### Calculated formation energy, effective electron mass and minimum direct gap of crystals that contain magnesium

The formation energy, effective electron mass and minimum direct gap of 12 crystals that contain magnesium appear in the table that follows. They come from calculations with PBE, carried out in GPAW 26.7.0.

```
crystal     structure  formation energy (eV/atom)  electron mass (mₑ)  minimum direct gap (eV)
Mg3HgF8          Pmmm                     −2.9290                0.72                      3.1
MgF2           rutile                     −3.5147                0.53                      6.8
MgHfCu2Te4        I-4                     −0.4202                0.53                      1.3
BaSrMg4Bi4      P-3m1                     −0.6194                0.04                      0.5
MgS         rock salt                     −1.4498                0.34                      3.6
MgPb2SeS2        P3m1                     −0.7705                0.27                      0.7
Mg2ZnCdO4        P3m1                     −1.8858                0.24                      1.0
Mg4PCl5         P-62m                     −1.5027                0.33                      2.7
Na3YMgSe4       P-43m                     −1.1312                0.48                      2.3
Mg2Zn3Te4S         Cm                     −0.6954                0.13                      1.5
CaMgSO           Pmmm                     −1.8177                0.25                      0.6
MgGe2TeO6       Fm-3m                     −1.1240                0.34                      2.0
```

The largest effective electron mass in the table belongs to Mg3HgF8, at 0.72 mₑ, and the smallest to BaSrMg4Bi4, at 0.04 mₑ. As a general tendency, where the effective electron mass is larger, the minimum direct gap is larger too. Compare MgHfCu2Te4 with Mg4PCl5. The effective electron mass of MgHfCu2Te4 is larger (0.53 mₑ against 0.33 mₑ), while its minimum direct gap is smaller (1.3 eV against 2.7 eV).